A table of computed distance to the site's neighbours and change in volume per atom for sulfur-doped crystals

We calculated the distance to the site's neighbours and change in volume per atom of 8 sulfur-doped crystals with SevenNet-l3i5. The runs were done in SevenNet. The table below collects the results.

| crystal | crystal structure | defect | mean distance to neighbours (Å) | change in volume (%) |
|---|---|---|---|---|
| Sc3InN4 | Fmmm | S-doped, cell of 32 atoms | 2.465 | 3.31 |
| Ti3NbAl2C2 | P3m1 | S-doped, cell of 32 atoms | 2.322 | 2.48 |
| Ba2LaRuO6 | P-1 | S-doped, cell of 40 atoms | 2.318 | 2.18 |
| AlInAsP | R3m | S-doped, cell of 32 atoms | 2.575 | 0.09 |
| BaTe | rock salt | S-doped, cell of 32 atoms | 3.351 | -1.36 |
| Na9Sb2P | Immm | S-doped, cell of 24 atoms | 3.455 | -1.49 |
| CaTe | rock salt | S-doped, cell of 32 atoms | 3.029 | -1.93 |
| CsBa2PI2 | P-6m2 | S-doped, cell of 24 atoms | 3.442 | -3.23 |

We observe an inverse trend between the distance to the site's neighbours and the change in volume per atom. Exceptions may occur. The trend does not hold for S-doped Sc3InN4 and S-doped Ba2LaRuO6. S-doped Sc3InN4 has a distance to the site's neighbours of 2.465 Å, which is larger than the 2.318 Å of S-doped Ba2LaRuO6. Its change in volume per atom of 3.31 % is still larger than the 2.18 % of S-doped Ba2LaRuO6. At 3.31 %, S-doped Sc3InN4 shows the largest change in volume per atom of the set. S-doped CsBa2PI2 shows the smallest, with -3.23 %.